### Volume per atom, formation energy and density for a set of crystals of space group P2/m

Calculations with PET-MAD-S 1.6 in UPET give the volume per atom, formation energy and density for each of the 15 crystals of space group P2/m in the table.

```
crystal     volume per atom (Å³)  formation energy (eV/atom)  density (g/cm³)
Pb4Te2SeS                   31.6                      -0.591            7.857
KSc2AgTe4                   29.8                      -1.164            5.206
Pb4TeSeS2                   29.5                      -0.630            7.737
CaZn2AsP                    21.6                      -0.503            4.258
Cu3Au5Sn8                   21.3                      -0.078           10.352
Na2LiSc3S6                  18.4                      -1.880            2.854
TaW5                        16.2                      -0.039           18.751
BaSnF6                      16.2                      -3.011            4.734
LiAu                        15.7                      -0.481           10.797
ReW3                        15.6                       0.027           19.625
Ti2SiGe                     15.2                      -0.508            5.372
YInB2N4                     13.3                      -1.026            4.394
Sc5InN6                     11.5                      -1.841            5.094
Sc5GaN6                     11.0                      -1.871            4.761
Sc5AlN6                     10.8                      -2.053            4.305
```

Of the crystals in the table, ReW3 has the highest formation energy (0.027 eV/atom) and BaSnF6 has the lowest formation energy (-3.011 eV/atom). On the whole, the formation energy and the density rise together: where the formation energy is higher, the density is mostly higher too. Compare CaZn2AsP with KSc2AgTe4: the formation energy is higher for CaZn2AsP (-0.503 eV/atom) than for KSc2AgTe4 (-1.164 eV/atom), while the density of CaZn2AsP (4.258 g/cm³) is lower than that of KSc2AgTe4 (5.206 g/cm³). This is an exception to the tendency. A mean formation energy of -1.762 eV/atom is found for the 5 crystals that contain scandium, against -0.684 eV/atom for the remaining ones.

Not all of these crystals are known to exist outside of calculations, and results of this kind do not decide whether they can be made.